# Crystals that contain selenium and their density, mean nearest-neighbour distance and formation energy

The density, mean nearest-neighbour distance and formation energy given here for 10 crystals that contain selenium are calculated values, obtained with PBEsol in GPAW.

| crystal | structure | density (g/cm³) | mean nearest-neighbour distance (Å) | formation energy (eV/atom) |
|---|---|---|---|---|
| MoSnSe4 | I-4 | 4.97 | 2.399 | −0.16 |
| Zn2TeSe | R-3m | 6.87 | 2.695 | −0.27 |
| GaInAg2TeSe3 | P1 | 5.85 | 2.527 | −0.34 |
| Ga2Te2Se | Cc | 5.43 | 2.483 | −0.36 |
| InSe | NiAs type | 6.57 | 2.912 | −0.41 |
| Sn4Pb4Te3SeS4 | R3m | 7.12 | 2.928 | −0.41 |
| AlInSe3 | R32 | 5.51 | 2.588 | −0.63 |
| Na3PSe4 | I-43m | 3.64 | 2.505 | −0.74 |
| Zn3SeS2 | R3 | 4.65 | 2.337 | −0.76 |
| TaNbSe3 | Pm | 8.74 | 2.562 | −0.87 |

A general tendency is observed for the mean nearest-neighbour distance and the density to rise together. One departure is seen for InSe, whose mean nearest-neighbour distance of 2.912 Å is larger than the 2.562 Å of TaNbSe3, while its density of 6.57 g/cm³ is lower than the 8.74 g/cm³ of TaNbSe3.

Nearly equal mean nearest-neighbour distance (2.527 Å for GaInAg2TeSe3, 2.505 Å for Na3PSe4) does not imply similar density here, as the values of 5.85 g/cm³ and 3.64 g/cm³ show. The largest mean nearest-neighbour distance in the table is found for Sn4Pb4Te3SeS4 (2.928 Å), the smallest for Zn3SeS2 (2.337 Å).